Calculated values of the shear modulus, elastic constant C44 and minimum direct gap for 16 crystals that contain magnesium are summarized below. The calculations used r2SCAN as implemented in the unnamed code.

| crystal | structure | shear modulus (GPa) | C44 (GPa) | minimum direct gap (eV) |
|---|---|---|---|---|
| MgO | rock salt | 135.18 | 157 | 5.684 |
| Mg4SiSnO8 | F-43m | 86.89 | 103 | 3.974 |
| MgSc2HfO6 | R3 | 85.28 | 85 | 5.176 |
| MgSiN2 | P3m1 | 90.95 | 65 | 2.162 |
| Sr3MgO4 | P4/mmm | 61.71 | 58 | 3.684 |
| MgHf2ZnO6 | R3 | 65.90 | 53 | 5.237 |
| Mg3ZnSe4 | P-43m | 19.75 | 28 | 2.805 |
| CaMgGe | half-Heusler | 31.77 | 26 | 1.488 |
| MgCd3O4 | P3m1 | 20.68 | 18 | 0.547 |
| NaMgP | P4/nmm | 24.96 | 18 | 2.305 |
| MgZn2Te3 | P3m1 | 19.78 | 16 | 1.876 |
| NaMgSb | P4/nmm | 17.86 | 15 | 1.641 |
| MgCdSe2 | P-3m1 | 22.97 | 14 | 1.398 |
| MgCdHgSe3 | P3m1 | 15.30 | 13 | 0.657 |
| MgTiN2 | P3m1 | 41.82 | 13 | 2.100 |
| Ca3MgC4N8 | R-3m | 21.89 | 6 | 4.320 |

Among these crystals, MgO has the highest shear modulus, 135.18 GPa, and MgCdHgSe3 the lowest, 15.30 GPa. As a rule, though not without exceptions, the crystals with the higher elastic constants C44 also show the higher shear moduli. Compared with MgTiN2, Mg3ZnSe4 has a higher elastic constant C44 (28 GPa versus 13 GPa) but a shear modulus that is lower (19.75 GPa versus 41.82 GPa), contrary to the general tendency. NaMgSb and Ca3MgC4N8 also depart from the trend. Although NaMgSb has the higher elastic constant C44 of the two, 15 GPa compared with 6 GPa, its shear modulus is lower, 17.86 GPa against 21.89 GPa. The 6 crystals that contain oxygen have a mean shear modulus of 75.94 GPa, the others one of 30.71 GPa.